## Results for crystals of space group Pnma: longitudinal speed of sound, shear modulus and density

Calculated longitudinal speed of sound, shear modulus and density for 11 crystals of space group Pnma are given in the table. The calculations used PET-OMat-S as implemented in UPET 0.3.1.

\begin{tabular}{lrrr}
\hline
crystal & longitudinal speed of sound (km/s) & shear modulus (GPa) & density (g/cm³) \\
\hline
ZnSbS & 3.16 & 11 & 4.632 \\
ThP2 & 4.92 & 62 & 7.494 \\
SrMgO2 & 6.49 & 64 & 4.380 \\
YCoO3 & 6.71 & 86 & 6.203 \\
ZnBiS & 2.42 & 9 & 6.122 \\
LiNiP & 6.41 & 55 & 4.301 \\
NiSi & 6.46 & 63 & 5.944 \\
ZnAsS & 4.00 & 19 & 4.202 \\
Li2S & 6.04 & 18 & 1.761 \\
NiAgP & 4.33 & 15 & 7.774 \\
CoReP & 6.00 & 143 & 12.825 \\
\hline
\end{tabular}

ZnBiS shows the lowest shear modulus (9 GPa), and CoReP the highest (143 GPa). The longitudinal speed of sound and the shear modulus broadly rise together. Crystals with a higher longitudinal speed of sound mostly also have a higher shear modulus.

This does not hold for NiSi and CoReP. Although the longitudinal speed of sound of NiSi is higher (6.46 km/s compared with 6.00 km/s), its shear modulus is lower (63 GPa compared with 143 GPa). Li2S and CoReP have nearly the same longitudinal speed of sound (6.04 km/s and 6.00 km/s), but clearly different shear moduli (18 GPa and 143 GPa). Along ZnAsS 19 GPa, ZnSbS 11 GPa, ZnBiS 9 GPa, where a single element moves down its group, each step gives a smaller shear modulus.